Computed density, formation energy and mean nearest-neighbour distance for crystals that contain nitrogen

The following table gives density, formation energy and mean nearest-neighbour distance for 13 crystals that contain nitrogen. The values were obtained with PBE, as implemented in the unnamed plane-wave code. The column with the mean atomic mass follows from the formula alone.

```
crystal     structure  density (g/cm³)  formation energy (eV/atom)  mean atomic mass (u)  mean nearest-neighbour distance (Å)
ZrTa2NbN4        P3m1             9.16                     −0.8382                 75.26                                2.012
YSc4GaN6           C2             4.94                     −1.4666                 35.21                                2.227
Sc7InN8          C2/m             4.81                     −1.6034                 33.85                                2.236
ScAlGa4N6          Cm             5.00                     −0.7595                 36.24                                1.956
SrCaNCl           R3m             3.45                     −1.4912                 44.29                                2.644
Al3Ga2BN6          Cm             4.28                     −0.8562                 26.27                                1.805
ZrWN2           P-3m1            11.26                     −0.7461                 75.77                                2.226
Zr2HfTiN4        P2/m             8.42                     −1.6783                 58.10                                2.221
ZrHf3N2          Immm            11.52                     −1.2067                109.12                                2.243
Mg4SiGe3N8         P1             3.81                     −0.6292                 28.45                                1.887
Al2GaBN4           Pm             4.09                     −0.8927                 23.82                                1.749
AlFe6AsN2       I-42m             7.39                     −0.1560                 46.50                                2.000
NbVN2              Cm             7.24                     −1.0935                 42.97                                2.120
```

Crystals with a higher density mostly have a higher mean atomic mass as well. Sc7InN8 and SrCaNCl run against this tendency. The density is 4.81 g/cm³ for Sc7InN8 and 3.45 g/cm³ for SrCaNCl, but the mean atomic mass of Sc7InN8, 33.85 u, is lower than that of SrCaNCl, 44.29 u.

Despite heavier atoms, SrCaNCl is less dense than Sc7InN8. The reason is the larger volume per atom in SrCaNCl: 21.3 Å³, against 11.7 Å³. The density ranges from 3.45 g/cm³ for SrCaNCl to 11.52 g/cm³ for ZrHf3N2. Crystals that contain zirconium, 4 in this table, reach a mean density of 10.09 g/cm³. The remaining crystals have a mean of 5.00 g/cm³.